The data set covers 8 crystals that contain oxygen. Their band gap, volume per atom and formation energy are computed values, from WC calculations run in SIESTA 5.4.2.

| crystal | structure | band gap (eV) | volume per atom (Å³) | formation energy (eV/atom) |
|---|---|---|---|---|
| Sr2SiO4 | I4/mmm | 4.229 | 12.0 | -3.07 |
| La5YO9 | R3 | 3.859 | 15.6 | -3.59 |
| Ba2ZnB2O6 | R-3m | 3.731 | 12.3 | -2.67 |
| TaPO5 | P4/nmm | 3.535 | 11.8 | -2.60 |
| LiNbO3 | C2/c | 3.530 | 12.1 | -2.65 |
| Nb2MoO8 | Cmm2 | 1.138 | 14.0 | -2.47 |
| BaMn4O8 | R-3m | 0.000 | 13.2 | -2.16 |
| Au2BrO3 | R-3m | 0.000 | 16.4 | 0.08 |

- Of the crystals listed, La5YO9 has the lowest formation energy (-3.59 eV/atom) and Au2BrO3 the highest (0.08 eV/atom).
- As a rule, though not without exception, a larger band gap is accompanied by a lower formation energy in this set.
- The trend does not hold for Sr2SiO4 and La5YO9. Although Sr2SiO4 has the larger band gap of the two (4.229 eV versus 3.859 eV), its formation energy of -3.07 eV/atom is higher than that of La5YO9 (-3.59 eV/atom).